Each of the 10 films with (11-20) faces that contain phosphorus in the table was calculated with HSE03 using VASP, and the columns give their electron affinity and band gap. The geometries entering these calculations come from an earlier relaxation with PBEsol.

| crystal | crystal structure | film | electron affinity (eV) | band gap (eV) |
|---|---|---|---|---|
| Be3Si3AsP5(11-20) | – | 11 Å, As at the surface | 4.855 | 0.651 |
| B2PN(11-20) | R3m | 7.2 Å | 4.520 | 0.826 |
| AlGaInP3(11-20) | P3m1 | 5.9 Å | 4.789 | 0.990 |
| In3SbAsP(11-20) | P3m1 | 8.7 Å | 3.768 | 1.376 |
| In3AsP2(11-20) | P3m1 | 10.5 Å | 3.968 | 1.408 |
| GaIn2AsP2(11-20) | P3m1 | 8.2 Å | 3.770 | 1.665 |
| Al4InP5(11-20) | R3m | 7.8 Å | 4.129 | 1.872 |
| Al2GaP2N(11-20) | P3m1 | 3.6 Å | 3.590 | 2.435 |
| Al2AsP(11-20) | R3m | 3.9 Å | 3.585 | 2.615 |
| Al4GaP5(11-20) | R3m | 3.9 Å | 3.616 | 2.700 |

Of the crystals listed, Be3Si3AsP5(11-20) has the largest electron affinity, 4.855 eV, and Al2AsP(11-20) the smallest, 3.585 eV. There is a general tendency in the table for the electron affinity to be smaller when the band gap is larger. Al4InP5(11-20) and In3SbAsP(11-20) go against this trend. Al4InP5(11-20) has the larger band gap of the two (1.872 eV against 1.376 eV), yet its electron affinity, 4.129 eV, is larger than that of In3SbAsP(11-20), 3.768 eV.